We calculate the surface energy, density of states near the Fermi level and mean nearest-neighbour distance of 18 films with (110) faces. We use PBE and run the calculations in GPAW. The table below shows the results.

```
crystal        crystal structure    film  surface energy (J/m²)  DOS within 0.2 eV of the Fermi level (states/eV per atom)  mean nearest-neighbour distance (Å)
Ta2NbC3(110)              I4/mmm   9.0 Å                    1.6                                                      0.368                               2.1395
KNaAu2(110)               P4/mmm   5.3 Å                    0.2                                                      0.188                               3.0557
TaAlNiRu(110)               P4mm  10.7 Å                    1.9                                                      0.874                               2.5530
ZrMoSi(110)                 Fmmm   8.8 Å                    2.2                                                      0.942                               2.6037
CrAu4(110)                  I4/m   4.6 Å                    0.9                                                      0.536                               2.7685
NiSiGe(110)         half-Heusler   4.0 Å                    1.0                                                      0.437                               2.3422
WMoSi4(110)               P4/mmm   4.6 Å                    2.1                                                      0.713                               2.5382
MoB4(110)                   Immm   7.6 Å                    2.0                                                      0.266                               1.8258
Ca(110)                      fcc   5.9 Å                    0.5                                                      1.624                               3.7697
In(110)                      bcc   8.1 Å                    0.3                                                      0.544                               3.2536
AlCu(110)                 P4/mmm   4.1 Å                    1.1                                                      0.412                               2.5937
Ti2AlGa(110)                Pmmm   6.9 Å                    1.6                                                      1.182                               2.7682
NbAlRu2(110)             Heusler   8.7 Å                    2.5                                                      0.589                               2.5978
MnGa(110)                 P4/mmm   5.8 Å                    1.4                                                      0.787                               2.6570
TaC(110)               rock salt   9.5 Å                    3.2                                                      0.368                               2.1729
Al4W(110)                   I4/m   9.3 Å                    1.6                                                      0.504                               2.6911
MnCrTe2(110)              P4/mmm  11.5 Å                    0.3                                                      0.518                               2.8054
Ti2N(110)               I4_1/amd   7.3 Å                    2.7                                                      0.934                               2.0063
```

The surface energy ranges from 0.2 J/m² for KNaAu2(110) to 3.2 J/m² for TaC(110). The mean nearest-neighbour distance and the surface energy tend to move in opposite directions. A larger mean nearest-neighbour distance usually goes with a lower surface energy.

An exception is NbAlRu2(110) against Ta2NbC3(110). Its mean nearest-neighbour distance is larger (2.5978 Å against 2.1395 Å), yet its surface energy is higher (2.5 J/m² against 1.6 J/m²). Ti2AlGa(110) and MnCrTe2(110) have nearly the same mean nearest-neighbour distance, 2.7682 Å and 2.8054 Å. Their surface energy differs clearly: 1.6 J/m² against 0.3 J/m². The mean surface energy is 2.2 J/m² for the 3 crystals that contain tantalum and 1.4 J/m² for all others.